**Results for crystals that contain selenium: density of states near the Fermi level and Fermi velocity**

This table collects the density of states near the Fermi level and Fermi velocity of 13 crystals that contain selenium. The values come from PBEsol calculations carried out in GPAW. The structures used here are those obtained by relaxation with PBE. Mean atomic mass is determined by the formula and was not calculated.

```
crystal,structure,mean atomic mass (u),DOS within 0.2 eV of the Fermi level (states/eV per atom),mean Fermi velocity (×10⁵ m/s)
FeCuSe2,P3m1,69.3,1.04,1.95
HgSbSe2,P3m1,120.1,0.63,2.64
MgCuSeS,Pmm2,49.7,0.69,2.95
CrAuSe2,P-3m1,101.7,0.26,3.81
Cd2TeSe,R-3m,107.8,0.33,4.58
Cu2SeO,P-4m2,55.5,0.44,4.74
Zn2TeSe,Amm2,84.3,0.26,4.83
AgSe,zinc blende,93.4,0.93,4.86
PdTeSe,P3m1,104.3,0.44,5.94
HgPSe2,R-3m,97.4,0.51,6.57
HgAsSe2,R-3m,108.4,0.48,7.05
AlTlSeS,P4/mmm,85.6,0.43,8.13
PdSe,rock salt,92.7,0.59,9.33
```

Averaged over the 3 crystals that contain tellurium, the density of states near the Fermi level is 0.34 states/eV per atom. The remaining crystals average 0.60 states/eV per atom. Within this set, the Fermi velocity does not follow the density of states near the Fermi level in any recognizable way.